This table holds calculated density of states near the Fermi level, degree of spin polarisation near the Fermi level, formation energy and maximum atomic spin moment for 8 crystals that contain silver. The method was PBEsol, run in the unnamed plane-wave code.

\begin{tabular}{lrrrr}
\hline
crystal & DOS within 0.2 eV of the Fermi level (states/eV per atom) & degree of spin polarisation (\%) & formation energy (eV/atom) & max. spin moment of an atom (μB) \\
\hline
Al3CoAgPt (P4mm) & 0.35 & 0.9 & -0.54 & 0.6 \\
MnCuAgSiTe4 (I-4) & 0.13 & 6.3 & -0.01 & 4.2 \\
AlCo2Ag (P4/mmm) & 1.19 & 78.2 & 0.05 & 1.1 \\
TiAg3 (P6\_3/mmc) & 1.06 & 22.4 & 0.10 & 0.7 \\
Co3Ag3Sn2 (P4mm) & 1.16 & 63.3 & 0.12 & 1.6 \\
Co2CuAg3Sn2 (P-4m2) & 0.68 & 32.2 & 0.16 & 1.0 \\
CoCuAgSn (R3m) & 0.93 & 60.7 & 0.16 & 1.4 \\
AlCoAg2 (R-3m) & 0.71 & 55.8 & 0.22 & 1.8 \\
\hline
\end{tabular}

In most pairs of crystals, the one with the higher degree of spin polarisation near the Fermi level also has the higher density of states near the Fermi level. AlCoAg2 is an exception. Its degree of spin polarisation near the Fermi level is higher than that of TiAg3, 55.8 % against 22.4 %. Yet its density of states near the Fermi level is lower, 0.71 states/eV per atom against 1.06 states/eV per atom. In density of states near the Fermi level, AlCo2Ag leads the table with 1.19 states/eV per atom. MnCuAgSiTe4 comes last with 0.13 states/eV per atom.